# Calculated densities of states near the Fermi level for crystals of space group P-6m2

Let us work through a set of 16 crystals of space group P-6m2. Their densities of states near the Fermi level were calculated with VASP at the AM05 level and are listed below. One column is different: the mean atomic mass is simply taken from the formula of each crystal.

\begin{tabular}{lrr}
\hline
crystal & mean atomic mass (u) & DOS within 0.2 eV of the Fermi level (states/eV per atom) \\
\hline
Li6CS & 10.71 & 0.11 \\
Ag3Au & 130.15 & 0.28 \\
Ta4AlGeC2 & 105.93 & 0.36 \\
Sr2NiCuP2 & 59.90 & 0.38 \\
Ti4AlGeC2 & 39.39 & 0.39 \\
CaLiSn & 55.24 & 0.41 \\
Cu3Pd3Sn2 & 93.41 & 0.41 \\
Ni3CuSn2 & 79.51 & 0.44 \\
Sr2NiCuAs2 & 74.55 & 0.47 \\
Pt4GeSn & 161.94 & 0.54 \\
Sr2NiCuSb2 & 90.17 & 0.55 \\
Pt4GePb & 176.69 & 0.57 \\
ZrCrN2 & 42.81 & 0.57 \\
Mn2CoRuGe2 & 69.19 & 0.72 \\
Sc3Mn3Sn2 & 67.14 & 0.79 \\
Ti3Mn3Sn2 & 68.23 & 1.10 \\
\hline
\end{tabular}

The highest density of states near the Fermi level in the table belongs to Ti3Mn3Sn2 (1.10 states/eV per atom). The lowest belongs to Li6CS (0.11 states/eV per atom). If we sort the crystals by density of states near the Fermi level, the mean atomic mass values come out in no recognisable order.